For this part of the report we calculated the volumes per atom of 10 crystals of space group Imm2 that contain tin using MACE-MPA-0 in MACE 0.3.16, and the results are collected in the table. We did not need any calculation for the mean atomic mass, because it comes straight from the formula.

```
crystal       volume per atom (Å³)  mean atomic mass (u)
Sn2Pb3Te3S2                  31.32                130.59
Cs2SnI4Br2                   46.05                116.88
CdSn2TeSe2                   28.10                105.90
SiGeSn2Se8                   25.87                 80.83
Sn2Pb4Bi2O13                 15.77                 80.58
Ge5Sn                        25.11                 80.31
Ta2Sn2Pb4O13                 14.82                 77.91
SiGeSn                       25.60                 73.14
Si3Ge2Sn                     23.54                 58.04
Mg2CdSnO4                    16.39                 42.97
```

Cs2SnI4Br2 comes out with the largest volume per atom in the table, 46.05 Å³, while Ta2Sn2Pb4O13 has the smallest, 14.82 Å³. Crystals with a larger volume per atom mostly also have a higher mean atomic mass. This does not hold for SiGeSn and Sn2Pb4Bi2O13, though: the volume per atom of SiGeSn is larger (25.60 Å³ compared with 15.77 Å³), yet its mean atomic mass is lower than that of Sn2Pb4Bi2O13 (73.14 u compared with 80.58 u). Likewise, for Si3Ge2Sn and Ta2Sn2Pb4O13 the volume per atom is larger for Si3Ge2Sn (23.54 Å³ against 14.82 Å³), but the mean atomic mass does not go along with it: 58.04 u for Si3Ge2Sn is lower than 77.91 u for Ta2Sn2Pb4O13. We split the table into the 3 crystals that contain oxygen and the others. The mean volume per atom is 15.66 Å³ for the first group and 29.37 Å³ for the second.